Calculations with WC, carried out in FLEUR MaX-R8.1, yielded the minimum direct gaps of the 9 crystals of space group F-43m shown in the table. The geometries were taken from an earlier relaxation with r2SCAN. The column of mean atomic mass is taken from the formulae and does not depend on the calculations.

```
crystal     mean atomic mass (u)  minimum direct gap (eV)
TiMnAlPt                   81.22                    0.248
Hf5SiN8                    73.76                    1.051
TiAl2Ru                    50.73                    0.463
KBaTiNbO6                  41.32                    1.613
BaNaTiNbO6                 39.71                    1.653
SiGe5N8                    35.95                    1.920
Mg4HfSiO8                  30.84                    4.362
MgSc4ZnO8                  28.39                    3.514
Mg4SiSnO8                  26.57                    3.213
```

Among the crystals listed, Mg4HfSiO8 has the largest minimum direct gap, at 4.362 eV, and TiMnAlPt the smallest, at 0.248 eV. In most cases, the mean atomic mass is lower where the minimum direct gap is larger. The tendency is not followed by Mg4HfSiO8 and Mg4SiSnO8. Although the minimum direct gap of Mg4HfSiO8 is larger (4.362 eV against 3.213 eV), its mean atomic mass is higher than that of Mg4SiSnO8 (30.84 u against 26.57 u).